Point defects in crystals that contain arsenic and their distance to the site's neighbours and change in volume per atom

Below, 13 point defects in crystals that contain arsenic are listed together with their distance to the site's neighbours and change in volume per atom. All values were computed in tblite 0.8.0 with GFN1-xTB.

| crystal | crystal structure | defect | mean distance to neighbours (Å) | change in volume (%) |
|---|---|---|---|---|
| Al3GaAs2P2 | Cm | Cd-doped, cell of 32 atoms | 2.677 | 2.039 |
| Ga6SbAs5 | P31m | Be-doped, cell of 36 atoms | 2.355 | -2.960 |
| In5As2P3 | I-4m2 | 10% Si | 2.263 | -3.075 |
| Al3As2P | I-4m2 | S-doped, cell of 30 atoms | 2.403 | 1.861 |
| B5As2N3 | R3m | 25% Sn | 2.383 | 1.647 |
| Al5GaAsP5 | Cm | 20% S | 2.426 | 2.715 |
| InAs | zinc blende | 12.5% Re | 2.323 | -2.154 |
| In3AsP2 | Cm | 5.56% Ru | 2.329 | -1.440 |
| Ga4As3P | P-43m | Si-doped, cell of 32 atoms | 2.354 | 0.618 |
| Ga3AlAs4 | Pm | 16.7% Zn | 2.531 | 0.141 |
| Al3Ga3SbAs5 | P3m1 | P-doped, cell of 36 atoms | 2.422 | -0.393 |
| Al2AsP | P-4m2 | Zn-doped, cell of 32 atoms | 2.559 | 0.877 |
| Al2GaAs3 | Imm2 | P-doped, cell of 30 atoms | 2.399 | -0.377 |

No crystal in the table exceeds the distance to the site's neighbours of Cd-doped Al3GaAs2P2 (2.677 Å), and none falls below that of In5As2P3 with 10% Si (2.263 Å). Change in volume per atom and distance to the site's neighbours are positively correlated in this set: crystals whose change in volume per atom is larger mostly have a larger distance to the site's neighbours. One exception concerns S-doped Al3As2P and Ga3AlAs4 with 16.7% Zn. The change in volume per atom is larger for S-doped Al3As2P (1.861 %) than for Ga3AlAs4 with 16.7% Zn (0.141 %), whereas the distance to the site's neighbours is smaller for S-doped Al3As2P (2.403 Å) than for Ga3AlAs4 with 16.7% Zn (2.531 Å). Among the entries, 7 crystals contain aluminium. Their mean distance to the site's neighbours is 2.488 Å, against 2.335 Å for the rest of the table.